Below are 13 crystals that contain magnesium. The minimum direct gaps shown for them are PBE0 results from VASP. The structures were relaxed beforehand. That was done with LDA. The mean atomic mass is given by the composition. The calculations do not produce it.

| crystal | structure | minimum direct gap (eV) | mean atomic mass (u) |
|---|---|---|---|
| Mg2SeS | P3m1 | 4.6 | 39.9 |
| Mg3ZnO4 | Pm-3m | 6.3 | 25.3 |
| Mg2SiGeN4 | Pc | 6.0 | 25.7 |
| MgTe | zinc blende | 4.1 | 76.0 |
| Na2Mg3Te4 | P-43m | 3.8 | 69.9 |
| MgZnTe2 | R3m | 3.0 | 86.2 |
| MgZn2S3 | P3m1 | 4.5 | 41.9 |
| Mg3Zn5O8 | Pm | 4.1 | 33.0 |
| Mg3ZnO4 | P4/mmm | 6.4 | 25.3 |
| Mg3TeS2 | P3m1 | 2.9 | 44.1 |
| NaMgP | P6_3mc | 2.3 | 26.1 |
| Mg2TiO4 | P4_122 | 6.0 | 22.9 |
| Mg3ZnO4 | R-3m | 6.2 | 25.3 |

In the table, Mg3ZnO4 (P4/mmm) has the largest minimum direct gap. That value is 6.4 eV. At the other end sits NaMgP, with 2.3 eV. Now compare the minimum direct gap with the mean atomic mass. Crystals whose minimum direct gap is larger mostly have a lower mean atomic mass. This is a tendency, not a strict rule. MgTe and NaMgP break the pattern. The minimum direct gap of MgTe is larger: 4.1 eV against 2.3 eV. But its mean atomic mass is higher: 76.0 u against 26.1 u.